**Zirconium vacancies: defect formation energy, outward shift of the neighbours and maximum shift of a host atom**

I ran MACE-MPA-0 calculations in MACE for 10 zirconium vacancies. The table gives their defect formation energy, outward shift of the neighbours and maximum shift of a host atom.

```
crystal,crystal structure,defect,defect formation energy (eV),mean outward shift of neighbours (Å),max. shift of a host atom (Å)
ZrO2,P4_2/nmc,"Zr vacancy, cell of 23 atoms",15.333,0.368,0.61
Zr2HfSiO8,I-4,"Zr vacancy (4-fold site), cell of 23 atoms",15.007,0.121,0.26
Zr2HfTiO8,I-42m,"Zr vacancy, cell of 23 atoms",13.933,0.495,1.51
Zr3Se2S4,–,"Zr vacancy (site 2 of 2), sheet, cell of 26 atoms",7.646,0.013,0.29
ZrGeTe4,Cmc2_1,"Zr vacancy, cell of 35 atoms",3.986,0.021,0.33
ZrZn3Ni2,P6/mmm,"Zr vacancy, cell of 35 atoms",3.509,0.013,0.09
Zr6CN5,P-3m1,"Zr vacancy (site 3 of 3), cell of 35 atoms",2.963,0.087,0.09
Zr3O,P6_322,"Zr vacancy, cell of 23 atoms",2.410,0.086,0.10
ZrAs,rock salt,"Zr vacancy, cell of 31 atoms",1.360,-0.137,0.14
ZrAl3,I4/mmm,"Zr vacancy, cell of 35 atoms",1.119,-0.060,0.22
```

The 4 crystals that contain oxygen have a mean maximum shift of a host atom of 0.62 Å. The others average 0.19 Å. Crystals with a higher defect formation energy mostly have a larger maximum shift of a host atom as well. It is a tendency, not a strict rule. Against this, the Zr vacancy in ZrZn3Ni2 has a higher defect formation energy than the Zr vacancy in ZrAl3 (3.509 eV against 1.119 eV). Its maximum shift of a host atom, 0.09 Å, is smaller than that of the Zr vacancy in ZrAl3, 0.22 Å.

These are neutral defects. The energies are given for atoms exchanged with the pure elements.